Crystals of three elements: calculated density and volume per atom

I calculated the density and volume per atom of 10 crystals of three elements with CHGNet 0.3.0, using the chgnet package, and collect the results in the table below. Unlike the other columns, the mean atomic mass is not a result of the calculations but is fixed by the formula.

| crystal | structure | mean atomic mass (u) | density (g/cm³) | volume per atom (Å³) |
|---|---|---|---|---|
| Li2TiO3 | C2/c | 18.3 | 3.393 | 8.951 |
| Ga3As2P | P3m1 | 65.0 | 4.779 | 22.583 |
| Co3NiSi8 | Cmmm | 38.3 | 4.912 | 12.965 |
| CaSn4O8 | R-3m | 49.5 | 4.927 | 16.668 |
| CaZn2Sb2 | P-3m1 | 82.9 | 5.252 | 26.204 |
| NaBiO3 | R-3 | 56.0 | 6.115 | 15.205 |
| MgCo3C | Pm-3m | 42.6 | 6.574 | 10.767 |
| MnFeTe2 | P-3m1 | 91.5 | 7.694 | 19.746 |
| AlAg6Bi | Pmm2 | 110.4 | 9.410 | 19.482 |
| Be2PtRu | P4/mmm | 78.5 | 11.728 | 11.121 |

I find the highest density for Be2PtRu (11.728 g/cm³) and the lowest density for Li2TiO3 (3.393 g/cm³). As a rule, though not without exception, a crystal with a higher density also has a higher mean atomic mass here.

I find a departure from this tendency in MgCo3C and Ga3As2P. The density is 6.574 g/cm³ for MgCo3C and 4.779 g/cm³ for Ga3As2P, so it is higher for MgCo3C, yet the mean atomic mass of MgCo3C, 42.6 u, is lower than the 65.0 u of Ga3As2P. Despite its heavier atoms, Ga3As2P has the lower density, because its atoms take up more room than those of MgCo3C (22.583 Å³ against 10.767 Å³ per atom). A further exception is found for Be2PtRu and MnFeTe2: Be2PtRu has the higher density (11.728 g/cm³ against 7.694 g/cm³), yet its mean atomic mass of 78.5 u is lower than the 91.5 u of MnFeTe2. The lower density of MnFeTe2 compared with Be2PtRu, despite its heavier atoms, follows from its volume per atom: 19.746 Å³ for MnFeTe2 against 11.121 Å³ for Be2PtRu. The 3 crystals that contain oxygen have a mean density of 4.812 g/cm³, compared with 7.193 g/cm³ for the remaining ones.